For 10 crystals that contain bromine, we calculated the band gap and minimum optical phonon frequency with PBEsol in VASP, and the results are gathered in the table below.

```
crystal            structure  band gap (eV)  min. optical phonon at Γ (cm⁻¹)
KAgBr2                 P-3m1          2.112                               63
Ag5BrCl4                C2/m          0.648                               32
Cs2PdBr6               Fm-3m          0.605                               43
RbSr2AsBr2             P-6m2          0.500                               40
LiBrF                 I4/mmm          0.290                             −227
Cu2AsBr                 P3m1          0.000                               55
RbHgBr3     cubic perovskite          0.000                               14
K6Br3N                 Fm-3m          0.000                              −57
KSn2AsBr2              P-6m2          0.000                               48
KTiPBr2                P-6m2          0.000                               74
```

Knowing the band gap of a crystal here tells us little about its minimum optical phonon frequency.

Imaginary phonon frequencies are written in the table as negative numbers. If any appear, the structure cannot be stable in this particular form.